For 15 oxygen vacancies in crystals that contain oxygen, the gap between filled and empty levels and maximum shift of a host atom were calculated with r2SCAN using the unnamed code, and the results are collected in the table below.

```
crystal     crystal structure                                                    defect  gap between filled and empty levels (eV)  max. shift of a host atom (Å)
YAlIn2O6                   R3                 O vacancy (site 2 of 2), cell of 39 atoms                                      2.20                          0.258
In2O3                     R3m                 O vacancy (site 3 of 3), cell of 34 atoms                                      0.00                          0.265
YScTa2O8                   P2  O vacancy (next to 1 Sc, 1 Ta and 1 Y), cell of 23 atoms                                      1.16                          0.139
SrSb2O6                 P-31m                               O vacancy, cell of 26 atoms                                      2.09                          0.175
AlGa3O6                    R3                 O vacancy (site 2 of 2), cell of 39 atoms                                      3.12                          0.468
Al2O3                    R-3c                               O vacancy, cell of 39 atoms                                      4.75                          0.100
PbTiO3                 P2_1/m                 O vacancy (2-fold site), cell of 29 atoms                                      1.38                          0.367
BaO2                     Pnma                 O vacancy (site 2 of 2), cell of 23 atoms                                      3.85                          0.303
Mg2GeSnO6                  R3                 O vacancy (site 2 of 2), cell of 39 atoms                                      2.72                          0.160
CrPb2O5                  C2/m                 O vacancy (site 3 of 4), cell of 31 atoms                                      0.39                          2.493
Al2GaInO6                  R3                 O vacancy (3-fold site), cell of 39 atoms                                      2.66                          0.390
La2Lu2Y2O9               P3m1  O vacancy (next to 3 La, 3 Lu and 6 O), cell of 44 atoms                                      1.24                          0.075
YScSiO5                    C2                O vacancy (site 2 of 10), cell of 31 atoms                                      1.44                          0.067
W4S3O5                      –          O vacancy (site 4 of 4), sheet, cell of 35 atoms                                      0.98                          0.062
MgZnO2                   P3m1       O vacancy (next to 1 Mg and 3 Zn), cell of 31 atoms                                      2.04                          0.151
```

No clear relationship between the gap between filled and empty levels and the maximum shift of a host atom emerges from this table. In terms of maximum shift of a host atom, the O vacancy in CrPb2O5 (2.493 Å) and the O vacancy in W4S3O5 (0.062 Å) mark the two ends of the range.